Computed mean nearest-neighbour distance and minimum optical phonon frequency for crystals that contain carbon

The following table contains the mean nearest-neighbour distance and minimum optical phonon frequency of 13 crystals that contain carbon. These values were obtained by calculation with CHGNet 0.3.0, run in the chgnet package.

| crystal | structure | mean nearest-neighbour distance (Å) | min. optical phonon at Γ (cm⁻¹) |
|---|---|---|---|
| TiSiC2 | P6_3mc | 1.92 | -53.44 |
| Si7C | I-42m | 2.11 | 110.93 |
| WC | WC type | 2.21 | 373.29 |
| CaCoCO2 | P4/mmm | 2.00 | -350.19 |
| NbC | P6_3/mmc | 2.16 | 120.56 |
| TaC | P6_3/mmc | 2.15 | 81.10 |
| InC | P6_3/mmc | 2.27 | -113.03 |
| MgC2 | I4/mmm | 1.57 | 241.97 |
| Rb2PtC2 | P-3m1 | 2.17 | 39.67 |
| Si3C | P3m1 | 2.01 | 137.61 |
| ScAl3C3 | P6_3/mmc | 2.07 | 57.27 |
| ZrNbCN | P4/mmm | 2.26 | -31.47 |
| K2PtC2 | P-3m1 | 2.11 | 53.27 |

No clear relation between the mean nearest-neighbour distance and the minimum optical phonon frequency was apparent in this table. The minimum optical phonon frequency of CaCoCO2 was -350.19 cm⁻¹ and that of Si3C was 137.61 cm⁻¹, a clear difference, while their mean nearest-neighbour distance was nearly equal at 2.00 Å and 2.01 Å. Imaginary phonon frequencies were written as negative values in the table. A structure with one or more of them was taken as not stable in this form.